**Calculated c-axis product of resistivity and mean free path and Young's modulus of crystals of three elements**

Below are 12 crystals of three elements with their c-axis product of resistivity and mean free path and Young's modulus, all computed with PBEsol using VASP 6.6.1.

```
crystal   structure  c-axis product of resistivity and mean free path (×10⁻¹⁶ Ω m²)  Young's modulus (GPa)
Co2NiIr      P4/mmm                                                           7.033                 330.95
LaGa3Rh        I4mm                                                          19.709                  83.19
TaNbSi         P3m1                                                          16.639                 109.12
CuAg2Sn       I-4m2                                                          15.672                  67.69
LaFe2P2      I4/mmm                                                           7.849                 210.68
Al3Co2Ir     P4/mmm                                                          24.082                 304.84
Ta2Si3Ge       P4mm                                                          16.546                 335.82
Ta3AlRu2     P4/mmm                                                          35.139                 224.91
SrGa3Pt        I4mm                                                          17.182                  84.63
Al3Ni2Ru     P4/mmm                                                          25.215                 254.73
LiAgGe     P6_3/mmc                                                           8.973                  59.17
Zr2AlRu3      P-3m1                                                          12.138                 243.29
```

Of all entries, Ta3AlRu2 reaches the largest c-axis product of resistivity and mean free path, 35.139 ×10⁻¹⁶ Ω m², while Co2NiIr has the smallest c-axis product of resistivity and mean free path, 7.033 ×10⁻¹⁶ Ω m². No pattern connecting Young's modulus and c-axis product of resistivity and mean free path emerges from this table. Mean c-axis product of resistivity and mean free path: 24.143 ×10⁻¹⁶ Ω m² for the 4 crystals that contain aluminium, 13.700 ×10⁻¹⁶ Ω m² for the remaining ones.